We ran PBEsol calculations in the unnamed code for 7 films with (100) faces, and the table shows the resulting surface energy and density of states near the Fermi level.

```
crystal	crystal structure	film	surface energy (J/m²)	DOS within 0.2 eV of the Fermi level (states/eV per atom)
CsAgF3(100)	I4/mcm	9.5 Å	0.3	0.231
TiNbO4(100)	Cmmm	6.6 Å	0.6	0.451
KHg2(100)	Imma	10.2 Å	0.3	0.509
LaScSb(100)	I4/mmm	4.5 Å	1.1	1.842
NaMnP(100)	P4/nmm	5.6 Å	1.2	0.537
CoIrSiGe(100)	P2_1	9.2 Å	1.9	0.794
W2MoSi6(100)	C2/m	7.8 Å	2.7	0.606
```

On the whole, density of states near the Fermi level and surface energy rise together here: a higher density of states near the Fermi level usually comes with a higher surface energy. An example that goes the other way: the density of states near the Fermi level of LaScSb(100) (1.842 states/eV per atom) is higher than that of W2MoSi6(100) (0.606 states/eV per atom), and still LaScSb(100) has a lower surface energy, 1.1 J/m² compared with 2.7 J/m².